## Density of states near the Fermi level and Fermi velocity for a set of crystals of the CsCl type

Using FLEUR at the LDA (VWN) level, we obtained the density of states near the Fermi level and Fermi velocity of 14 crystals of the CsCl type, as listed below. Structural relaxation had been carried out beforehand with PBEsol. The column of mean atomic masses follows from the composition alone and required no calculation.

```
crystal  mean atomic mass (u)  DOS within 0.2 eV of the Fermi level (states/eV per atom)  mean Fermi velocity (×10⁵ m/s)
ZnAu                      131                                                        0.2                           15.28
TlHg                      202                                                        0.5                           11.51
SrTl                      146                                                        0.6                            7.66
HfRu                      140                                                        0.2                            7.15
ZrRu                       96                                                        0.3                            6.86
TiRu                       74                                                        0.3                            6.67
SrHg                      144                                                        0.6                            6.37
YAu                       143                                                        0.6                            6.05
YAg                        98                                                        0.7                            5.41
NbCu                       78                                                        0.7                            4.21
HfIn                      147                                                        1.3                            3.72
HfPb                      193                                                        1.3                            3.41
ZrCu                       77                                                        1.3                            3.10
HfCu                      121                                                        1.4                            2.75
```

ZnAu shows the highest Fermi velocity in the set, 15.28 ×10⁵ m/s, and HfCu the lowest, 2.75 ×10⁵ m/s. Across the table, Fermi velocity and density of states near the Fermi level broadly move in opposite directions. One departure from this trend involves SrTl and TiRu: although the Fermi velocity of SrTl is higher (7.66 ×10⁵ m/s versus 6.67 ×10⁵ m/s), its density of states near the Fermi level, 0.6 states/eV per atom, is higher than that of TiRu, 0.3 states/eV per atom. Moving down the group in the series TiRu 6.67 ×10⁵ m/s, ZrRu 6.86 ×10⁵ m/s, HfRu 7.15 ×10⁵ m/s, the Fermi velocity rises at every step. A mean Fermi velocity of 3.35 ×10⁵ m/s is found for the 3 crystals that contain copper, and one of 7.28 ×10⁵ m/s for all others.